## Calculated longitudinal speed of sound, elastic constant C11 and mean nearest-neighbour distance of crystals of three elements

The table lists longitudinal speed of sound, elastic constant C11 and mean nearest-neighbour distance for 10 crystals of three elements. All values were calculated with PBEsol in the unnamed code.

```
crystal            longitudinal speed of sound (km/s)  C11 (GPa)  mean nearest-neighbour distance (Å)
LiSc2Co (Heusler)                                 5.4      142.3                                 2.75
Ag2AuPd (P-6m2)                                   3.9      210.7                                 2.81
Ti2AlRu (P3m1)                                    6.0      205.1                                 2.62
InAuPd2 (P3m1)                                    3.7      151.4                                 2.74
La2CuPd (P4/mmm)                                  3.3       88.6                                 3.11
Mg2SnS3 (P-3m1)                                   5.8      115.8                                 2.66
ZrHfCu (I4mm)                                     4.4      202.1                                 2.80
AlGa5N6 (R3)                                      7.7      349.3                                 1.92
SnTeS (F-43m)                                     2.9       47.0                                 2.71
Al2Ru3Mo3 (R32)                                   6.3      357.3                                 2.49
```

Crystals with a higher longitudinal speed of sound mostly have a smaller mean nearest-neighbour distance. Compare Ag2AuPd with SnTeS. The longitudinal speed of sound is 3.9 km/s for Ag2AuPd and 2.9 km/s for SnTeS. The mean nearest-neighbour distance is 2.81 Å for Ag2AuPd and 2.71 Å for SnTeS, so Ag2AuPd has the larger mean nearest-neighbour distance despite its higher longitudinal speed of sound. For La2CuPd the mean nearest-neighbour distance is 3.11 Å, the largest value here. For AlGa5N6 it is 1.92 Å, the smallest value.